The table below lists the change in volume per atom and distance to the site's neighbours of 7 point defects in crystals that contain oxygen, calculated with PBE in VASP.

```
crystal,crystal structure,defect,change in volume (%),mean distance to neighbours (Å)
Zn2SnO4,Imma,"W-doped, cell of 28 atoms",0.85,2.0129
NaCuO2,C2/m,"Zn-doped, cell of 24 atoms",0.45,1.9393
IrWO4,Cmmm,"Sc-doped, cell of 24 atoms",0.71,2.1220
Al4GeO8,C2/m,"Cd-doped, cell of 26 atoms",6.12,2.2051
NaPd3O4,Pm-3n,"Hf-doped, cell of 32 atoms",2.03,2.2628
SrCu2O2,I4_1/amd,25% F,9.05,2.5228
GaInCu2O4,Pnnm,6.25% Cl,3.74,2.5567
```

On the whole, the change in volume per atom follows the distance to the site's neighbours: where the distance to the site's neighbours is larger, the change in volume per atom is usually larger too. An exception is Sc-doped IrWO4: its distance to the site's neighbours (2.1220 Å) is larger than that of W-doped Zn2SnO4 (2.0129 Å), yet its change in volume per atom (0.71 %) is smaller than that of W-doped Zn2SnO4 (0.85 %). The change in volume per atom ranges from 0.45 % for Zn-doped NaCuO2 to 9.05 % for SrCu2O2 with 25% F.